**Electron affinity, band gap and ionisation energy: calculated values for films with (110) faces**

The table lists the electron affinity, band gap and ionisation energy of 7 films with (110) faces, calculated with PBE0@PBE in GPAW. Structural relaxation preceded the calculations and was done with PBE.

```json
[
  {"crystal": "Al2O3(110)", "crystal structure": "C2/m", "film": "5.7 Å", "electron affinity (eV)": 2.50, "band gap (eV)": 6.4, "ionisation energy (eV)": 8.9},
  {"crystal": "BN(110)", "crystal structure": "zinc blende", "film": "9.0 Å", "electron affinity (eV)": 3.49, "band gap (eV)": 4.5, "ionisation energy (eV)": 8.0},
  {"crystal": "LiPS3(110)", "crystal structure": "C2/m", "film": "11.3 Å", "electron affinity (eV)": 3.55, "band gap (eV)": 4.0, "ionisation energy (eV)": 7.5},
  {"crystal": "AlN(110)", "crystal structure": "zinc blende", "film": "15.6 Å", "electron affinity (eV)": 2.29, "band gap (eV)": 4.7, "ionisation energy (eV)": 7.0},
  {"crystal": "Rb2K3Cl5(110)", "crystal structure": "–", "film": "11 Å, Rb at the surface", "electron affinity (eV)": 0.74, "band gap (eV)": 6.2, "ionisation energy (eV)": 7.0},
  {"crystal": "AlP(110)", "crystal structure": "zinc blende", "film": "7.8 Å", "electron affinity (eV)": 3.80, "band gap (eV)": 2.8, "ionisation energy (eV)": 6.6},
  {"crystal": "GaP(110)", "crystal structure": "zinc blende", "film": "11.7 Å", "electron affinity (eV)": 3.58, "band gap (eV)": 2.5, "ionisation energy (eV)": 6.1}
]
```

No crystal in the table exceeds the electron affinity of AlP(110), which is 3.80 eV, and none falls below that of Rb2K3Cl5(110), which is 0.74 eV. There is a general tendency for the band gap to be smaller where the electron affinity is larger. Al2O3(110) and AlN(110) run against this tendency. Although the electron affinity of Al2O3(110) is larger, 2.50 eV as against 2.29 eV, its band gap (6.4 eV) is larger than that of AlN(110) (4.7 eV). The mean electron affinity is 3.64 eV for the 3 crystals that contain phosphorus and 2.25 eV for all others.